For 14 crystals of space group P4/mmm I computed the Debye temperature, elastic constant C44 and elastic constant C13 with SevenNet-l3i5 in SevenNet. The table gives the results.

| crystal | elastic Debye temperature (K) | C44 (GPa) | C13 (GPa) |
|---|---|---|---|
| TaNbN2 | 253.02 | 1.52 | 220 |
| CaCuSe2 | 200.17 | 6.94 | 15 |
| KCuCl2 | 232.50 | 8.75 | 12 |
| NaEuTl2 | 111.68 | 10.06 | 18 |
| Pb2TeS | 169.98 | 10.91 | 11 |
| BaCaW2S6 | 248.52 | 14.20 | 67 |
| YCd4SbO4 | 229.94 | 17.62 | 46 |
| Cd4Te2SeS | 213.35 | 22.41 | 40 |
| ZrTiGe2O6 | 505.08 | 39.79 | 95 |
| RbKMg2F6 | 475.75 | 43.47 | 39 |
| Mg2ZrTiO6 | 611.77 | 45.15 | 90 |
| KLaZr2O6 | 524.47 | 61.02 | 92 |
| KLaSn2O6 | 502.25 | 71.84 | 88 |
| LaScAl2O6 | 634.17 | 90.48 | 132 |

Crystals with a higher Debye temperature mostly have a higher elastic constant C44 as well. One exception is TaNbN2: its Debye temperature is higher than that of Pb2TeS (253.02 K against 169.98 K), yet its elastic constant C44 is lower (1.52 GPa against 10.91 GPa). Split by whether they contain lanthanum, the crystals give mean elastic constants C44 of 74.45 GPa (the 3 that do) and 20.07 GPa (the rest).